Listed here are 7 crystals of space group I-42d with their density, band gap and volume per atom, calculated at the PBEsol level using VASP. The mean atomic mass in the table is not a result of the calculations but follows from the chemical formula.

| crystal | density (g/cm³) | band gap (eV) | volume per atom (Å³) | mean atomic mass (u) |
|---|---|---|---|---|
| BeGeN2 | 4.955 | 3.12 | 9.188 | 27 |
| BeGeP2 | 3.454 | 0.74 | 17.257 | 36 |
| HfSi2N4 | 6.700 | 3.10 | 10.291 | 42 |
| BeGeAs2 | 4.893 | 0.53 | 19.639 | 58 |
| CuSnP2 | 4.886 | 0.00 | 20.748 | 61 |
| ZnSiSb2 | 5.150 | 0.51 | 27.162 | 84 |
| In2SbAs | 5.657 | 0.00 | 31.286 | 107 |

For BeGeN2 3.12 eV, BeGeP2 0.74 eV, BeGeAs2 0.53 eV, which varies only one element down a group of the periodic table, the band gap falls from each member to the next. Where one crystal has a larger volume per atom than another, its band gap is in most cases smaller. The tendency does not hold for ZnSiSb2 and CuSnP2. The volume per atom is 27.162 Å³ for ZnSiSb2 and 20.748 Å³ for CuSnP2, so it is larger for ZnSiSb2, whereas the band gap of ZnSiSb2 (0.51 eV) is larger than that of CuSnP2 (0.00 eV).